**Point defects in crystals that contain arsenic: calculated density of states near the Fermi level and change in volume per atom**

The following table summarises calculated density of states near the Fermi level and change in volume per atom for 11 point defects in crystals that contain arsenic, obtained with PBEsol in the unnamed plane-wave code.

\begin{tabular}{lrrrr}
\hline
crystal & crystal structure & defect & DOS within 0.4 eV of the Fermi level (states/eV per atom) & change in volume (\%) \\
\hline
GaNiPdAs & Pmn2\_1 & Pt-doped, cell of 32 atoms & 0.347 & 0.2 \\
Ta2Nb2AsP3 & Cm & 12.5\% Mo & 0.243 & -0.5 \\
BaCu4As2 & R-3m & S-doped, cell of 28 atoms & 0.282 & -0.8 \\
BaRu2As2 & I4/mmm & 6.25\% Si & 0.398 & -0.4 \\
GaAl3As4 & C2/m & 25\% Se, −1.2\% biaxial strain in the (11-20) plane & 0.186 & 0.4 \\
Ga6Sb2As3P & Cm & 16.7\% S & 0.334 & -0.1 \\
SnAs & rock salt & 6.25\% Sb & 0.364 & 1.4 \\
AlIn2AsN2 & Pm & 25\% Se & 0.196 & 15.0 \\
In8As5N3 & I-4m2 & Sb-doped, cell of 32 atoms & 0.251 & 1.5 \\
BaCu2As2 & I4/mmm & Al-doped, cell of 25 atoms & 0.428 & 2.0 \\
Ga2SbAs & R3m & Sn-doped, cell of 32 atoms & 0.093 & -0.2 \\
\hline
\end{tabular}

Of the crystals listed, Al-doped BaCu2As2 has the highest density of states near the Fermi level (0.428 states/eV per atom), while the lowest density of states near the Fermi level belongs to Sn-doped Ga2SbAs (0.093 states/eV per atom). No clear relation between the change in volume per atom and the density of states near the Fermi level is apparent in this table. The 3 crystals that contain barium have a mean density of states near the Fermi level of 0.369 states/eV per atom, while the mean for the remaining crystals is 0.252 states/eV per atom.